Values of mean nearest-neighbour distance, formation energy and density for 12 crystals of space group I4/mmm. They were calculated in CP2K with PBE. The column for mean atomic mass is not computed. It is taken from the chemical formula.

```
crystal	mean nearest-neighbour distance (Å)	formation energy (eV/atom)	mean atomic mass (u)	density (g/cm³)
Sr3Mo2O7	2.16	-2.45	47.2	5.641
Y2Sc3N5	2.25	-1.86	38.3	4.912
Y2AlN3	2.13	-1.34	41.1	5.146
ZrCr2N3	2.07	-0.93	39.5	6.372
Sc2GaInN4	2.21	-0.84	41.3	5.908
LaNi2As2	2.56	-0.81	81.2	7.596
Na2PdI6	3.01	-0.68	101.5	4.391
Pb3Se2S	3.04	-0.56	135.3	7.738
Sr5Pb3	3.78	-0.33	132.5	5.658
LuMn4Al8	2.57	-0.32	47.0	5.428
ScMn4Al8	2.55	-0.32	37.0	4.333
Sn5Te4S	3.08	-0.28	113.6	5.902
```

A larger mean nearest-neighbour distance mostly goes with a higher formation energy in this table. An example that breaks the trend is Na2PdI6, whose mean nearest-neighbour distance of 3.01 Å is larger than the 2.55 Å of ScMn4Al8, but whose formation energy of −0.68 eV/atom is lower than the −0.32 eV/atom of ScMn4Al8. Sn5Te4S has the highest formation energy in the table, −0.28 eV/atom. Sr3Mo2O7 has the lowest formation energy, −2.45 eV/atom. For Y2Sc3N5 and Sc2GaInN4, the mean nearest-neighbour distance is close (2.25 Å, 2.21 Å). The formation energy is −1.86 eV/atom for Y2Sc3N5 and −0.84 eV/atom for Sc2GaInN4.